**The density and band gap of crystals of space group P6_3/mmc**

Calculations with BEEF-vdW in VASP 6.6.1 give the density and band gap of the 10 crystals of space group P6_3/mmc listed in the table below.

| crystal | density (g/cm³) | band gap (eV) |
|---|---|---|
| Pd | 11.19 | 0.0 |
| WTe2 | 9.01 | 0.9 |
| Co3Si | 8.09 | 0.0 |
| YAgO2 | 5.55 | 2.5 |
| NaBeBi | 5.22 | 0.7 |
| NaBeSb | 3.61 | 1.0 |
| NaBeAs | 3.09 | 1.4 |
| Na2CO3 | 2.30 | 3.4 |
| LiO | 2.30 | 2.1 |
| NaBeP | 2.02 | 1.6 |

As a broad tendency, the crystals with the larger band gap are those with the lower density, but the tendency admits exceptions. YAgO2 is an exception: its band gap is larger than that of NaBeAs (2.5 eV against 1.4 eV), yet its density is higher, 5.55 g/cm³ against 3.09 g/cm³. It is useful to split the table. The 5 crystals that contain sodium average 3.25 g/cm³ in density, while the others average 7.23 g/cm³.